## Computed values: formation energy, volume per atom and density of crystals of space group C2/m

VASP was used with r2SCAN to calculate the formation energy, volume per atom and density of 15 crystals of space group C2/m. The table gives the results. Mean atomic mass depends only on the formula. It is not a result of the calculations.

<table>
<tr><th>crystal</th><th>formation energy (eV/atom)</th><th>volume per atom (Å³)</th><th>mean atomic mass (u)</th><th>density (g/cm³)</th></tr>
<tr><td>In2Ni3Bi2</td><td>−0.04</td><td>19.22</td><td>118</td><td>10.2</td></tr>
<tr><td>Au2As2P</td><td>−0.04</td><td>21.67</td><td>115</td><td>8.8</td></tr>
<tr><td>Cu3SbTe4</td><td>0.00</td><td>23.99</td><td>103</td><td>7.1</td></tr>
<tr><td>AlGaInTe3</td><td>−0.29</td><td>27.23</td><td>99</td><td>6.0</td></tr>
<tr><td>Hf4CN3</td><td>−1.84</td><td>11.73</td><td>96</td><td>13.6</td></tr>
<tr><td>Hf5InN6</td><td>−1.54</td><td>11.70</td><td>91</td><td>12.9</td></tr>
<tr><td>Ag2SnPbS4</td><td>−0.36</td><td>21.06</td><td>84</td><td>6.6</td></tr>
<tr><td>Sc5Al2Sb7</td><td>−0.71</td><td>25.26</td><td>81</td><td>5.3</td></tr>
<tr><td>Zr4TeSeN4</td><td>−1.80</td><td>16.07</td><td>63</td><td>6.5</td></tr>
<tr><td>Sr2TaInO6</td><td>−3.00</td><td>13.52</td><td>57</td><td>7.0</td></tr>
<tr><td>Ti4Pb2O9F2</td><td>−3.01</td><td>12.48</td><td>46</td><td>6.2</td></tr>
<tr><td>Ca2AgO3</td><td>−2.22</td><td>13.56</td><td>39</td><td>4.8</td></tr>
<tr><td>VCrB2</td><td>−0.65</td><td>8.59</td><td>31</td><td>6.0</td></tr>
<tr><td>Al2O3</td><td>−3.35</td><td>9.35</td><td>20</td><td>3.6</td></tr>
<tr><td>Sc2C3N6</td><td>−0.86</td><td>10.99</td><td>19</td><td>2.9</td></tr>
</table>

- The volume per atom is largest for AlGaInTe3 and smallest for VCrB2. The values are 27.23 Å³ and 8.59 Å³.
- Crystals with a larger volume per atom mostly have a higher mean atomic mass as well.
- Check Sc5Al2Sb7 and In2Ni3Bi2 for yourself. Sc5Al2Sb7 has the larger volume per atom (25.26 Å³, against 19.22 Å³ for In2Ni3Bi2), yet its mean atomic mass (81 u) is lower than that of In2Ni3Bi2 (118 u).
- Another counterexample is Zr4TeSeN4 compared with Hf4CN3. Zr4TeSeN4 has the larger volume per atom (16.07 Å³ vs. 11.73 Å³). Its mean atomic mass is lower (63 u vs. 96 u).
- Split the table in two. The 3 crystals that contain tellurium average 22.43 Å³ in volume per atom. The others average 14.93 Å³.